Using rVV10 as implemented in VASP 6.6.1, the band gap and effective hole mass of 7 crystals that contain selenium were calculated. The results are shown below. The crystal structures had been relaxed with PBE+D3(BJ) before these calculations. The mean atomic mass is not a result of the calculations but follows directly from the formula.

```
crystal,structure,mean atomic mass (u),band gap (eV),hole mass (mₑ)
GaInSeS,P6_3mc,73.89,0.449,0.19
AlGaIn2Se3S,P3m1,74.41,0.517,0.20
Ga2In2Se3S,P3m1,79.76,0.296,0.12
MoSe2,R3m,84.63,0.684,0.88
Hf3SeS5,Cm,86.08,0.721,0.55
Hf2SeS3,Cm,88.69,0.674,0.38
MoTeSe,R3m,100.84,0.530,1.06
```

The band gap and the effective hole mass tend to rise together: a larger band gap usually comes with a larger effective hole mass. Hf3SeS5 goes against this trend. Its band gap is larger than that of MoTeSe, 0.721 eV against 0.530 eV. Yet its effective hole mass is smaller, 0.55 mₑ against 1.06 mₑ.